**Results for films that contain antimony: minimum direct gap, ionisation energy and electron affinity**

All values in the table come from LDA calculations in VASP, and they cover the minimum direct gap, ionisation energy and electron affinity of 15 films that contain antimony.

```
crystal           crystal structure                    film  minimum direct gap (eV)  ionisation energy (eV)  electron affinity (eV)
Al5SbAs3P(11-20)                R3m                   4.0 Å                    1.878                   5.765                    3.99
In2SbP(11-20)                  P3m1                   4.3 Å                    1.484                   5.410                    3.93
Al3GaSbAs3(010)                  Cm                   8.1 Å                    1.225                   5.304                    4.44
Ga2SbAs(11-20)                    –  8 Å, As at the surface                    1.216                   5.242                    4.11
GaInSbAs(11-20)                 R3m                   4.3 Å                    1.433                   5.225                    3.93
Al5InSb6(10-10)                P31m                  13.1 Å                    1.255                   5.097                    4.22
GaBSbAs(11-20)                  R3m                   7.6 Å                    0.876                   5.073                    4.57
Al2InSb3(11-20)                P3m1                   8.8 Å                    1.079                   4.966                    4.29
BiSb3Te4S2(010)                  Cm                   4.2 Å                    1.059                   4.892                    3.86
Al2InBSb4(11-20)                R3m                   8.4 Å                    0.710                   4.889                    4.35
In3Sb2P(110)                      –  14 Å, P at the surface                    0.290                   4.863                    4.57
Bi3SbTe4S2(010)                  Cm                   8.4 Å                    0.492                   4.820                    4.45
LiZnSb(11-20)                P6_3mc                   8.7 Å                    0.874                   4.197                    3.58
SrLiSb(010)                    Pnma                   4.7 Å                    0.716                   3.486                    2.77
K3Sb(110)                     Fm-3m                   8.7 Å                    0.301                   3.083                    2.88
```

Al5SbAs3P(11-20) has the largest minimum direct gap in the table, at 1.878 eV, and In3Sb2P(110) the smallest, at 0.290 eV. Where the ionisation energy is higher, the minimum direct gap tends to be larger too. In3Sb2P(110) doesn't follow this. Its ionisation energy is higher than that of SrLiSb(010) (4.863 eV against 3.486 eV), yet its minimum direct gap, 0.290 eV, is smaller than the 0.716 eV of SrLiSb(010). Likewise, Al3GaSbAs3(010) has a higher ionisation energy than GaInSbAs(11-20), 5.304 eV against 5.225 eV, but a smaller minimum direct gap, 1.225 eV against 1.433 eV. On average, the minimum direct gap is 1.326 eV for the 5 crystals that contain arsenic and 0.826 eV for the others. For BiSb3Te4S2(010) and In3Sb2P(110), a similar ionisation energy (4.892 eV, 4.863 eV) goes with a clearly different minimum direct gap (1.059 eV, 0.290 eV).